# Calculated change in volume per atom, distance to the site's neighbours and substitution energy of indium-doped crystals

The following table gathers 16 indium-doped crystals, together with their change in volume per atom, distance to the site's neighbours and substitution energy as calculated at the MACE-MPA-0 level in MACE.

| crystal | crystal structure | defect | change in volume (%) | mean distance to neighbours (Å) | substitution energy (eV) |
|---|---|---|---|---|---|
| SnTe | rock salt | In-doped, cell of 32 atoms | -0.16 | 3.21 | 0.00 |
| GaBi | zinc blende | In-doped, cell of 32 atoms | 1.05 | 2.90 | 0.09 |
| ZnGa2Te4 | I-4 | In-doped, cell of 35 atoms | 1.17 | 2.82 | 0.04 |
| PtSnSe4 | Imma | In-doped, cell of 24 atoms | 2.62 | 2.80 | -0.08 |
| HfSnS4 | Imma | In-doped, cell of 24 atoms | 0.32 | 2.66 | 3.97 |
| CdCu2SnSe4 | I-42m | In-doped, cell of 32 atoms | 0.01 | 2.63 | -0.35 |
| Al2AsP | R3m | In-doped, cell of 28 atoms | 1.67 | 2.58 | 0.70 |
| Co3NiSi8 | Pm-3m | In-doped, cell of 24 atoms | 2.70 | 2.47 | 1.63 |
| ZrSiC2 | R3m | In-doped, cell of 28 atoms | 2.88 | 2.42 | 0.34 |
| ZrNbO4 | P-4m2 | In-doped, −2.4% biaxial strain in the (001) plane, cell of 24 atoms | 1.46 | 2.29 | 0.48 |
| PbTiO3 | P4mm | In-doped, cell of 30 atoms | -1.38 | 2.28 | 0.98 |
| MgZnO2 | R-3m | In-doped, +1% biaxial strain in the (0001) plane, cell of 28 atoms | 1.93 | 2.21 | 1.09 |
| AlAgO2 | R-3m | In-doped, cell of 28 atoms | 4.32 | 2.16 | 4.18 |
| Si3Ge3N8 | R3 | In-doped, cell of 28 atoms | 2.95 | 2.10 | 1.93 |
| ZnCdSiO4 | I2_12_12_1 | In-doped, cell of 28 atoms | 4.43 | 2.06 | 5.82 |
| CaSiO3 | P-1 | In-doped, cell of 30 atoms | 5.34 | 2.04 | 6.71 |

As for the distance to the site's neighbours, the two ends of the range are marked by In-doped SnTe with 3.21 Å and by In-doped CaSiO3 with 2.04 Å. On the whole, the distance to the site's neighbours falls as the substitution energy rises: where the substitution energy is higher, the distance to the site's neighbours is usually smaller.

You can see an exception in In-doped HfSnS4 and In-doped ZrNbO4: In-doped HfSnS4 has the higher substitution energy of the two, 3.97 eV compared with 0.48 eV, and still its distance to the site's neighbours (2.66 Å) is larger than that of In-doped ZrNbO4 (2.29 Å). Averaged over the 6 crystals that contain oxygen, the distance to the site's neighbours comes to 2.17 Å, compared with 2.66 Å for the rest of the table. All defects here are neutral, and their energies refer to atoms exchanged with the pure elements.